**Calculated effective electron mass and band gap for crystals that contain tellurium**

Below are effective electron mass and band gap of 6 crystals that contain tellurium. They come from SCAN calculations run in GPAW. The crystal structures were relaxed beforehand with r2SCAN.

\begin{tabular}{lrr}
\hline
crystal & electron mass (mₑ) & band gap (eV) \\
\hline
Cd4TeSe3 (Cm) & 0.078 & 0.68 \\
AlGaAg2Te4 (I-4) & 0.094 & 0.95 \\
ZnCdTe2 (P3m1) & 0.089 & 1.00 \\
Mg2AlCuTe4 (I-42m) & 0.166 & 1.84 \\
CaMg2CdTe4 (Cm) & 0.206 & 2.16 \\
K2Te (antifluorite) & 0.314 & 2.53 \\
\hline
\end{tabular}

Of all entries, K2Te has the largest band gap (2.53 eV). Cd4TeSe3 has the smallest (0.68 eV). On the whole, the effective electron mass follows the band gap upward. ZnCdTe2 and AlGaAg2Te4 go against the tendency. The band gap is larger for ZnCdTe2, at 1.00 eV against 0.95 eV. Its effective electron mass is still smaller, at 0.089 mₑ against 0.094 mₑ.